Below are 6 copper-doped crystals that contain nickel, each with its substitution energy and change in volume per atom as calculated with PBE in VASP.

\begin{tabular}{lrrrr}
\hline
crystal & crystal structure & defect & substitution energy (eV) & change in volume (\%) \\
\hline
Mn2Ni3Pd3 & P-4m2 & Cu-doped, cell of 32 atoms & 0.6 & -0.3 \\
FeNiB & Amm2 & Cu-doped, cell of 24 atoms & 0.6 & 0.5 \\
AlNi & P4/mmm & Cu-doped, −1\% biaxial strain in the (001) plane, cell of 32 atoms & 0.8 & 0.4 \\
Al2NiRu & P4/mmm & Cu-doped, cell of 32 atoms & 1.0 & -0.4 \\
Ni3SnPbS2 & R-3m & Cu-doped, cell of 28 atoms & 1.1 & -3.5 \\
CoNi3Si8 & P4/mmm & Cu-doped, cell of 48 atoms & 1.9 & 0.8 \\
\hline
\end{tabular}

Sorting by change in volume per atom does not bring the substitution energy into any clear order. These are neutral defects. Atoms removed or added are exchanged with the pure elements.